rev-vdW-DF2 calculations in CP2K gave the longitudinal speed of sound and bulk modulus listed here for 16 crystals of the CsCl type. No calculation is needed for the mean atomic mass: the formula gives it.

| crystal | longitudinal speed of sound (km/s) | bulk modulus (GPa) | mean atomic mass (u) |
|---|---|---|---|
| HfOs | 4.69 | 230 | 184.4 |
| TaW | 4.48 | 252 | 182.4 |
| HfRu | 4.97 | 204 | 139.8 |
| LuZn | 3.53 | 69 | 120.2 |
| ScPt | 4.26 | 145 | 120.0 |
| TiOs | 5.72 | 256 | 119.0 |
| OsSi | 5.73 | 288 | 109.2 |
| LaZn | 3.63 | 49 | 102.1 |
| GaRu | 5.65 | 206 | 85.4 |
| ScCd | 4.36 | 71 | 78.7 |
| ZrZn | 4.95 | 111 | 78.3 |
| YZn | 4.37 | 63 | 77.1 |
| ScAg | 4.44 | 86 | 76.4 |
| AlRu | 6.65 | 202 | 64.0 |
| ScZn | 5.23 | 77 | 55.2 |
| ScCu | 5.30 | 94 | 54.3 |

The longitudinal speed of sound mostly rises with the bulk modulus: a higher bulk modulus tends to come with a higher longitudinal speed of sound. TaW goes against this: its bulk modulus is higher than that of ScCu (252 GPa against 94 GPa), yet its longitudinal speed of sound is lower (4.48 km/s against 5.30 km/s). ScPt and ScZn form one more exception, as ScPt has the higher bulk modulus of the two (145 GPa and 77 GPa) but a lower longitudinal speed of sound (4.26 km/s and 5.23 km/s). Of all entries, OsSi has the highest bulk modulus, at 288 GPa, while LaZn has the lowest, at 49 GPa. For the 3 crystals that contain osmium, the bulk modulus averages 258 GPa. For the others it averages 125 GPa.